### Substitution energy, distance to the site's neighbours and change in volume per atom for yttrium-doped crystals

The table lists substitution energy, distance to the site's neighbours and change in volume per atom for 7 yttrium-doped crystals, calculated with PBEsol in Quantum ESPRESSO.

| crystal | crystal structure | defect | substitution energy (eV) | mean distance to neighbours (Å) | change in volume (%) |
|---|---|---|---|---|---|
| ZrC | rock salt | Y-doped, cell of 32 atoms | 1.790 | 2.403 | 1.2 |
| Ru | hcp | Y-doped, cell of 36 atoms | 1.589 | 2.761 | 2.0 |
| LaC2 | I4/mmm | Y-doped, cell of 24 atoms | -0.041 | 2.687 | -2.2 |
| NbW2 | cubic Laves | Y-doped, cell of 24 atoms | -0.078 | 3.156 | 1.6 |
| LaCu2 | P6/mmm | Y-doped, cell of 36 atoms | -0.117 | 3.037 | -0.7 |
| BaPd2As2 | I4/mmm | Y-doped, cell of 25 atoms | -0.193 | 3.378 | -2.6 |
| Ba3N | P6_3/mcm | Y-doped, cell of 24 atoms | -0.351 | 2.177 | -2.9 |

Distance to the site's neighbours ranges from 2.177 Å for Y-doped Ba3N to 3.378 Å for Y-doped BaPd2As2. Here change in volume per atom says little about distance to the site's neighbours. Defect energies are for neutral defects, with atoms exchanged with the pure elements.